Elastic constant C33, maximum zone-centre phonon frequency without LO shift and elastic constant C11 of crystals that contain arsenic

The elastic constant C33, maximum zone-centre phonon frequency without LO shift and elastic constant C11 of 15 crystals that contain arsenic are given in the table. All of them were obtained from calculations with LDA in GPAW.

| crystal | C33 (GPa) | max. phonon at Γ, no LO shift (cm⁻¹) | C11 (GPa) |
|---|---|---|---|
| NaSnAs (P6_3mc) | 38.86 | 225 | 75.6 |
| In4SbAs2P (P-42m) | 82.19 | 294 | 82.9 |
| In3SbAs2 (I-4m2) | 77.98 | 211 | 96.2 |
| In4AsP3 (I-42m) | 97.44 | 335 | 97.5 |
| InAs (wurtzite) | 118.26 | 218 | 100.7 |
| Al3Sb2As (I-4m2) | 88.26 | 351 | 109.3 |
| AlIn2AsP2 (I-4m2) | 101.17 | 404 | 130.4 |
| Al2InAs2P (I-4m2) | 105.22 | 404 | 134.2 |
| Be2AsI (P3m1) | 40.96 | 618 | 134.3 |
| GaAs (wurtzite) | 163.59 | 275 | 140.6 |
| SrAgAs (P6_3/mmc) | 73.12 | 192 | 149.5 |
| Be2CuAs2 (P-3m1) | 186.95 | 465 | 151.2 |
| GaB2SbAs2 (I-4m2) | 195.10 | 628 | 215.9 |
| InAsO4 (I4_1/a) | 196.18 | 799 | 325.2 |
| WAs (I4_1md) | 276.55 | 284 | 338.4 |

- The elastic constant C33 and the elastic constant C11 mostly move together in this table, with a higher elastic constant C33 usually meaning a higher elastic constant C11.
- An example that does not fit is InAs, whose elastic constant C33 of 118.26 GPa is higher than the 73.12 GPa of SrAgAs, while its elastic constant C11, at 100.7 GPa, is lower than the 149.5 GPa of SrAgAs.
- Another pair that does not fit is In4AsP3 and Be2AsI. Although In4AsP3 has the higher elastic constant C33, at 97.44 GPa versus 40.96 GPa, its elastic constant C11 is lower: 97.5 GPa against 134.3 GPa for Be2AsI.
- GaB2SbAs2 and InAsO4 have nearly the same elastic constant C33 (195.10 GPa and 196.18 GPa), but their elastic constant C11 differs clearly: 215.9 GPa against 325.2 GPa.
- The elastic constant C11 ranges from 75.6 GPa for NaSnAs up to 338.4 GPa for WAs.